The table below lists the volume per atom, bulk modulus and Young's modulus of 10 crystals that contain arsenic, all calculated with GFN1-xTB in tblite.

| crystal | structure | volume per atom (Å³) | bulk modulus (GPa) | Young's modulus (GPa) |
|---|---|---|---|---|
| Al6AsP5 | P3m1 | 21.454 | 69.0 | 90.91 |
| Al5GaAs2P4 | Pm | 21.594 | 69.1 | 90.53 |
| Al7As3P4 | Cm | 21.451 | 69.1 | 87.92 |
| Al2Ga2As3P | Amm2 | 22.464 | 63.4 | 79.80 |
| Al5GaAs6 | P31m | 22.037 | 65.4 | 74.86 |
| Al2Ga5As6P | R3m | 23.150 | 54.2 | 73.66 |
| Ga5SbAs4 | Imm2 | 25.009 | 55.8 | 71.72 |
| AlGa8InAs10 | P-4 | 23.898 | 58.2 | 67.55 |
| AlGa2As2P | P1 | 22.777 | 44.1 | 62.92 |
| In4AsP3 | Cc | 26.939 | 63.8 | 60.76 |

The volume per atom and the Young's modulus tend to move in opposite directions: where the volume per atom is larger, the Young's modulus is mostly lower. The tendency does not hold for every pair. Ga5SbAs4 has the larger volume per atom (25.009 Å³ against 22.777 Å³ for AlGa2As2P), yet its Young's modulus of 71.72 GPa is higher than that of AlGa2As2P, at 62.92 GPa. Among the entries, In4AsP3 has the largest volume per atom at 26.939 Å³, while Al7As3P4 has the smallest, at 21.451 Å³.